### Calculated defect formation energy and density of states near the Fermi level for a set of point defects in crystals that contain copper

Calculations with PBEsol in Quantum ESPRESSO provided the defect formation energy and density of states near the Fermi level of the 10 point defects in crystals that contain copper collected in the following table.

| crystal | crystal structure | defect | defect formation energy (eV) | DOS within 0.4 eV of the Fermi level (states/eV per atom) |
|---|---|---|---|---|
| CuSe2 | Pa-3 | Se-on-Cu antisite, cell of 24 atoms | 0.876 | 0.46 |
| ScZrCu2 | P4/mmm | Sc-on-Cu antisite, cell of 32 atoms | 1.350 | 1.07 |
| AlNiCu | P3m1 | N interstitial, cell of 28 atoms | 0.559 | 0.57 |
| Ni4CuAgSn2 | R-3m | Ni-on-Cu antisite, cell of 32 atoms | 0.083 | 0.56 |
| TlCu2Te2 | I4/mmm | Tl-on-Te antisite, cell of 25 atoms | 1.021 | 0.39 |
| NiCu3 | Cmmm | Cu-on-Ni antisite, cell of 32 atoms | -0.028 | 0.51 |
| CuRh2Se4 | spinel | Rh vacancy, cell of 27 atoms | 2.212 | 0.52 |
| ScCuSi | P-62m | Cu-on-Si antisite (next to 3 Cu and 6 Sc), cell of 27 atoms | 2.054 | 0.38 |
| Cu3Au | P-6m2 | Au vacancy, cell of 35 atoms | 0.297 | 0.31 |
| Al2Cu | antifluorite | Al vacancy, cell of 23 atoms | 2.154 | 0.33 |

In the present set, the defect formation energy offers no clear indication of the density of states near the Fermi level. The values of the density of states near the Fermi level span the interval between 0.31 states/eV per atom, found for the Au vacancy in Cu3Au, and 1.07 states/eV per atom, found for the Sc-on-Cu antisite in ScZrCu2. The defects are neutral, and their energies correspond to the exchange of atoms with the elements in their pure form.